### A table of mean nearest-neighbour distance and band gap for crystals that contain magnesium

In this example we computed the mean nearest-neighbour distance and band gap of 10 crystals that contain magnesium. Every calculation used LDA and was run in CP2K.

| crystal | structure | mean nearest-neighbour distance (Å) | band gap (eV) |
|---|---|---|---|
| MgSnSb2 | R3m | 2.756 | 0.00 |
| Mg6InSn | P4/mmm | 3.141 | 0.00 |
| MgZnO2 | P-4m2 | 1.962 | 1.83 |
| Mg3H4Se5 | P-3m1 | 1.893 | 2.27 |
| MgTe2 | P6_3/mmc | 2.843 | 0.00 |
| MgHgSe2 | P-4m2 | 2.581 | 0.46 |
| MgSn2O3 | P4/nmm | 2.137 | 0.99 |
| MgVSe2 | C2/m | 2.619 | 0.00 |
| Mg5CdO6 | Cm | 1.977 | 1.77 |
| MgPbSeS | P-6m2 | 2.779 | 0.66 |

When we sorted the crystals by band gap, the mean nearest-neighbour distance mostly went the other way: where the band gap was larger, the mean nearest-neighbour distance was usually smaller. Not all crystals followed this. Compared with MgVSe2, MgPbSeS had a larger band gap, 0.66 eV against 0.00 eV, and still a larger mean nearest-neighbour distance, 2.779 Å against 2.619 Å. The 3 crystals that contain oxygen had a mean band gap of 1.53 eV. For the other crystals the mean was 0.48 eV.